Crystals that contain tantalum: density and mean nearest-neighbour distance

The table lists the density and mean nearest-neighbour distance of 14 crystals that contain tantalum, calculated with r2SCAN in VASP 6.6.1. The mean atomic mass in the table is not a result of the calculations. It follows directly from the chemical formula.

\begin{tabular}{lrrr}
\hline
crystal & density (g/cm³) & mean nearest-neighbour distance (Å) & mean atomic mass (u) \\
\hline
TaNbBiAs (Cm) & 11.50 & 2.674 & 139.4 \\
TaWSi4 (P4/mmm) & 9.47 & 2.625 & 79.5 \\
Ta2Nb3As5 (C2/m) & 8.95 & 2.597 & 101.5 \\
Zr3TaAl2C2 (P3m1) & 6.71 & 2.433 & 66.6 \\
HfTa2MoC4 (R3m) & 12.66 & 2.227 & 85.5 \\
Ta6C5 (C2/m) & 14.39 & 2.156 & 104.2 \\
TiTa2Mo2C5 (I4/mmm) & 10.31 & 2.153 & 66.2 \\
TaB (Cmcm) & 14.14 & 2.143 & 95.9 \\
TaAlPb2O6 (P4/mmm) & 9.75 & 2.087 & 71.8 \\
Na2TaZnO4 (P-6m2) & 5.39 & 2.022 & 44.5 \\
HfTi2TaO8 (Pmmm) & 7.09 & 1.999 & 48.6 \\
LaScTa2O8 (I-4) & 7.45 & 1.962 & 56.1 \\
Li2TaNbO6 (R3) & 6.05 & 1.927 & 38.4 \\
TaVO5 (I4mm) & 4.35 & 1.800 & 44.6 \\
\hline
\end{tabular}

Crystals with a larger mean nearest-neighbour distance tend to have a higher mean atomic mass as well. The tendency does not hold for TaWSi4 and Ta6C5. Although TaWSi4 has a larger mean nearest-neighbour distance, 2.625 Å compared with 2.156 Å, its mean atomic mass of 79.5 u is lower than the 104.2 u of Ta6C5. The comparison of Zr3TaAl2C2 with TaB also departs from the tendency. The mean nearest-neighbour distance is 2.433 Å for Zr3TaAl2C2 and 2.143 Å for TaB, so it is larger for Zr3TaAl2C2. The mean atomic mass of Zr3TaAl2C2, 66.6 u, is nonetheless lower than the 95.9 u obtained for TaB. The largest mean nearest-neighbour distance in the table belongs to TaNbBiAs, at 2.674 Å, and the smallest mean nearest-neighbour distance to TaVO5, at 1.800 Å.

These calculations do not establish that every crystal considered here can be made. Some are known only on paper.